Collected here are the effective electron mass, minimum direct gap and volume per atom of 10 crystals that contain sulfur, as obtained from PBE calculations in CP2K. Unlike the other columns, the mean atomic mass is not calculated but follows directly from the formula.

| crystal | electron mass (mₑ) | minimum direct gap (eV) | mean atomic mass (u) | volume per atom (Å³) |
|---|---|---|---|---|
| MgPb2SeS2 (Imm2) | 0.227 | 1.15 | 97.0 | 25.7 |
| Cd6TeSe3S2 (C2) | 0.063 | 0.51 | 91.9 | 29.7 |
| Zn3Hg2SeS4 (Imm2) | 0.063 | 0.37 | 80.5 | 23.5 |
| BaSrSO (R3m) | 0.485 | 2.65 | 68.3 | 25.2 |
| Rb2S (antifluorite) | 0.340 | 2.29 | 67.7 | 40.3 |
| Zn3Cd5SeS7 (P3m1) | 0.118 | 0.62 | 66.3 | 24.5 |
| Zn4TeS3 (Cm) | 0.140 | 0.74 | 60.7 | 22.5 |
| LuVS4 (I4_1/amd) | 0.543 | 0.69 | 59.0 | 23.4 |
| GaBSO2 (Ima2) | 0.361 | 1.72 | 28.9 | 14.1 |
| LiAlS2 (Pmmm) | 0.521 | 0.79 | 24.5 | 21.7 |

Where the volume per atom is larger, the mean atomic mass is mostly higher too. Compared with MgPb2SeS2, Rb2S has the larger volume per atom (40.3 Å³ against 25.7 Å³). Even so, its mean atomic mass is lower: 67.7 u against 97.0 u.